This section reports calculated values of the change in volume per atom and substitution energy for 8 point defects in crystals that contain zinc. All calculations were carried out in VASP at the PBEsol level.

| crystal | crystal structure | defect | change in volume (%) | substitution energy (eV) |
|---|---|---|---|---|
| Cu2ZnSnS4 | I-42m | Al-doped, cell of 32 atoms | -1.8 | -1.60 |
| ZnIn2S4 | spinel | Li-doped, cell of 28 atoms | 0.4 | 0.13 |
| MgZnO2 | R-3m | Al-doped, cell of 28 atoms | 1.0 | -1.37 |
| Ba2ZnWO6 | Fm-3m | V-doped, cell of 40 atoms | -1.4 | 2.05 |
| ZnCuO2 | P3m1 | F-doped, cell of 36 atoms | 1.3 | -1.27 |
| Mg2ZnCoO4 | Pmm2 | Sb-doped, cell of 32 atoms | 4.7 | 1.16 |
| Mg7ZnO8 | P2/m | As-doped, cell of 32 atoms | 8.0 | 10.24 |
| ZnCdO2 | P-4m2 | Al-doped, cell of 32 atoms | -2.5 | -4.64 |

- As a rule, though not without exceptions, a higher substitution energy is accompanied by a larger change in volume per atom.
- A counterexample is provided by V-doped Ba2ZnWO6 and F-doped ZnCuO2. The former has the higher substitution energy, 2.05 eV as opposed to -1.27 eV, but the smaller change in volume per atom, -1.4 % as opposed to 1.3 %.
- The 3 crystals that contain magnesium have a mean change in volume per atom of 4.6 %, compared with -0.8 % for the remaining ones.

Defect energies here refer to neutral defects, with the pure elements as the source and sink of exchanged atoms.